### Calculated work function and surface energy of films that contain ruthenium

Calculated work function and surface energy for 18 films that contain ruthenium are given in the table. The calculations used r2SCAN as implemented in the unnamed plane-wave code.

| crystal | crystal structure | film | work function (eV) | surface energy (J/m²) |
|---|---|---|---|---|
| Al2Ru(100) | Fddd | 3.5 Å | 3.763 | 2.36 |
| Al3NiRu(100) | I4mm | 9.2 Å | 4.023 | 2.47 |
| In3Ru(100) | P4_2/mnm | 17.5 Å | 4.051 | 1.54 |
| CaRuO3(100) | Pnma | 8.3 Å | 4.359 | 1.44 |
| ThRu2Ge2(100) | I4/mmm | 4.2 Å | 4.406 | 1.76 |
| TiAlRu2(110) | P4/mmm | 4.3 Å | 4.555 | 2.61 |
| Al5Cu3Ru2(100) | C2/m | 6.1 Å | 4.585 | 2.22 |
| Ru2SiGe(100) | P2_1 | 14.4 Å | 4.590 | 1.94 |
| TaNbRu2(110) | P4/mmm | 8.7 Å | 4.689 | 2.56 |
| RuSi(110) | CsCl type | 4.1 Å | 4.790 | 1.90 |
| PtRu3(100) | Imm2 | 6.8 Å | 4.847 | 3.05 |
| Al2NiRu(110) | P4/mmm | 10.5 Å | 4.848 | 2.15 |
| IrRuSi2(110) | P4/mmm | 14.8 Å | 4.855 | 0.57 |
| PtRu2(010) | Immm | 5.7 Å | 4.893 | 3.03 |
| RuB2(100) | Pmmn | 4.3 Å | 4.912 | 2.88 |
| RuOsB4(110) | Pmm2 | 4.9 Å | 5.369 | 2.27 |
| RuS2(001) | Pnnm | 3.6 Å | 5.483 | 1.08 |
| RuO3(11-20) | P6_322 | 4.7 Å | 6.677 | 0.71 |

Within this table, knowing the work function of a crystal tells one little about its surface energy. Of the crystals listed, 3 contain silicon. Their mean surface energy is 1.47 J/m², while the others have a mean of 2.14 J/m².